## Calculated values: band gaps of crystals of space group P-4m2

For 11 crystals of space group P-4m2, the band gaps given below were calculated with GLLB-SC using GPAW. The calculations start from structures that had already been relaxed with PBEsol. Unlike the other columns, the mean atomic mass derives from the formula rather than from the calculations.

```
crystal   band gap (eV)  mean atomic mass (u)
AlIn3Sb4          0.516                   107
ZrHfSe4           0.901                    98
InAlSb2           1.185                    96
Zn2TeSe           1.794                    84
MgCdSe2           2.969                    74
ZrHfS4            1.762                    66
SiGe3             0.540                    61
Ga2AsP            1.923                    61
ZrHfO4            7.403                    56
Ga6AsP5           2.336                    54
HfTiO4            4.420                    48
```

On the whole, the band gap falls as the mean atomic mass rises, though the trend admits exceptions. One departure from the trend concerns Zn2TeSe and SiGe3. The mean atomic mass is 84 u for Zn2TeSe and 61 u for SiGe3, while the band gap is 1.794 eV and 0.540 eV respectively, so the band gap of Zn2TeSe is larger. Likewise, MgCdSe2 and Ga2AsP do not follow the pattern. With 74 u, MgCdSe2 has the higher mean atomic mass of the two, compared with 61 u for Ga2AsP, yet the band gap of MgCdSe2 (2.969 eV) is larger than that of Ga2AsP (1.923 eV). The mean band gap is 3.621 eV for the 4 crystals that contain hafnium and 1.609 eV for all other crystals in the table.